Using PBEsol as implemented in VASP, we computed the density and formation energy of 14 crystals that contain silver. The table below summarizes these values.

<table>
<tr><th>crystal</th><th>structure</th><th>density (g/cm³)</th><th>formation energy (eV/atom)</th></tr>
<tr><td>ScAgO2</td><td>I4_1/amd</td><td>6.2</td><td>-2.135</td></tr>
<tr><td>VAg4O4</td><td>I-4</td><td>7.1</td><td>-0.964</td></tr>
<tr><td>BaAg2GeSe2S2</td><td>Fmm2</td><td>5.5</td><td>-0.740</td></tr>
<tr><td>ScAgGe</td><td>P-62m</td><td>7.0</td><td>-0.635</td></tr>
<tr><td>NaAgHgO2</td><td>I4mm</td><td>7.9</td><td>-0.587</td></tr>
<tr><td>LiGa2Ag</td><td>Heusler</td><td>6.7</td><td>-0.186</td></tr>
<tr><td>Ag2Sb2Te3Se</td><td>I4/mmm</td><td>7.4</td><td>-0.050</td></tr>
<tr><td>Ag4Pt</td><td>R-3m</td><td>12.9</td><td>-0.020</td></tr>
<tr><td>LiAgB2Te4</td><td>I-4</td><td>5.8</td><td>0.006</td></tr>
<tr><td>In4Ag2Sn</td><td>I4mm</td><td>8.3</td><td>0.009</td></tr>
<tr><td>AgAu5Pt6</td><td>I4mm</td><td>19.7</td><td>0.010</td></tr>
<tr><td>InCuAg2</td><td>P4/mmm</td><td>10.0</td><td>0.015</td></tr>
<tr><td>Ag3Pt</td><td>Cmmm</td><td>13.3</td><td>0.017</td></tr>
<tr><td>NiAg</td><td>WC type</td><td>10.2</td><td>0.285</td></tr>
</table>

The values of the density span from 5.5 g/cm³, found for BaAg2GeSe2S2, to 19.7 g/cm³, found for AgAu5Pt6. In general, the formation energy is higher where the density is higher, although the trend is not strict. Compare VAg4O4 with LiAgB2Te4. The density is higher for VAg4O4 (7.1 g/cm³ against 5.8 g/cm³), but the formation energy of VAg4O4 is lower (-0.964 eV/atom against 0.006 eV/atom). Another case that runs against the trend involves AgAu5Pt6 and NiAg. Although the density of AgAu5Pt6 is higher (19.7 g/cm³ versus 10.2 g/cm³), its formation energy (0.010 eV/atom) is lower than that of NiAg (0.285 eV/atom). Of the entries, 3 crystals contain platinum, and their mean density is 15.3 g/cm³, whereas the remaining crystals average 7.5 g/cm³. Some of these crystals exist only on paper, and calculations of this kind cannot show whether all of them can be made.